Here 10 point defects in crystals that contain arsenic appear with their defect formation energy and gap between filled and empty levels, each computed with PBEsol using GPAW 26.7.0.

```json
[
  {"crystal": "CaSbAsO6", "crystal structure": "P312", "defect": "Ca interstitial, cell of 28 atoms", "defect formation energy (eV)": -0.8, "gap between filled and empty levels (eV)": 1.54},
  {"crystal": "Al4AsP3", "crystal structure": "P-43m", "defect": "As-on-P antisite, cell of 32 atoms", "defect formation energy (eV)": 0.3, "gap between filled and empty levels (eV)": 1.14},
  {"crystal": "GaB2Sb2As", "crystal structure": "Imm2", "defect": "B-on-Ga antisite, cell of 30 atoms", "defect formation energy (eV)": 1.2, "gap between filled and empty levels (eV)": 0.55},
  {"crystal": "Al3Tl3SbAs2P3", "crystal structure": "P31m", "defect": "As-on-Tl antisite (next to 1 As and 3 P), cell of 36 atoms", "defect formation energy (eV)": 0.7, "gap between filled and empty levels (eV)": 0.33},
  {"crystal": "MgSiAs2", "crystal structure": "I-42d", "defect": "Si-on-As antisite, cell of 32 atoms", "defect formation energy (eV)": 1.7, "gap between filled and empty levels (eV)": 0.08},
  {"crystal": "In6As5P", "crystal structure": "P3m1", "defect": "H interstitial, cell of 37 atoms", "defect formation energy (eV)": 1.3, "gap between filled and empty levels (eV)": 0.00},
  {"crystal": "Al2GaAs3", "crystal structure": "P3m1", "defect": "As vacancy (next to 1 Al and 3 Ga), cell of 23 atoms", "defect formation energy (eV)": 3.1, "gap between filled and empty levels (eV)": 0.00},
  {"crystal": "Al5SbAs3P", "crystal structure": "Cm", "defect": "Al vacancy (next to 2 As and 2 Sb), cell of 29 atoms", "defect formation energy (eV)": 2.7, "gap between filled and empty levels (eV)": 0.00},
  {"crystal": "AlGaSbAs", "crystal structure": "R3m", "defect": "Al interstitial, cell of 29 atoms", "defect formation energy (eV)": 2.0, "gap between filled and empty levels (eV)": 0.00},
  {"crystal": "In5Sb2As2P", "crystal structure": "Cm", "defect": "As vacancy (site 2 of 2), cell of 29 atoms", "defect formation energy (eV)": 2.2, "gap between filled and empty levels (eV)": 0.00}
]
```

A higher defect formation energy tends to go with a smaller gap between filled and empty levels. The B-on-Ga antisite in GaB2Sb2As and the As-on-Tl antisite in Al3Tl3SbAs2P3 go against this tendency: the B-on-Ga antisite in GaB2Sb2As has the higher defect formation energy (1.2 eV against 0.7 eV), yet its gap between filled and empty levels is larger (0.55 eV against 0.33 eV). Each defect is neutral, and its energy counts the exchanged atoms against the pure elements.